Surface energy and mean nearest-neighbour distance for a set of films that contain germanium

For 14 films that contain germanium, we calculated the surface energy and mean nearest-neighbour distance with MACE-MPA-0+D3(BJ), using MACE 0.3.16. The results are collected in the table below.

```
crystal            crystal structure    film  surface energy (J/m²)  mean nearest-neighbour distance (Å)
Al2Ga2GeO8(001)                 C2/m  22.9 Å                    1.5                                 1.84
GeN2(001)                       Pa-3   4.7 Å                    1.1                                 1.57
SiGeO4(100)                     Cmmm  12.1 Å                    1.5                                 1.78
SiGe2Sn3C6(010)                   Cm   5.1 Å                    1.5                                 1.86
Ge2N2O(010)                   Cmc2_1   8.7 Å                    1.7                                 1.78
Cs2GeI6(111)                   Fm-3m  19.6 Å                    0.1                                 3.07
TiNiGe(001)                     Pnma  10.6 Å                    2.9                                 2.43
SiGeN2O(001)                    P2_1   4.8 Å                    1.6                                 1.71
TiGe2O6(001)                      C2  11.7 Å                    0.7                                 1.76
ZnGeN2(11-20)                    R3m   6.4 Å                    1.4                                 1.85
GeO2(100)                   P4_12_12   7.4 Å                    0.6                                 1.76
GeS2(0001)                    P3_221   9.2 Å                    0.6                                 2.17
NaGeNO(100)                   Pca2_1  11.2 Å                    1.2                                 1.89
Ti2Pt2SiGe(11-20)                R3m   6.2 Å                    2.3                                 2.49
```

For these crystals, knowing the mean nearest-neighbour distance tells you little about the surface energy.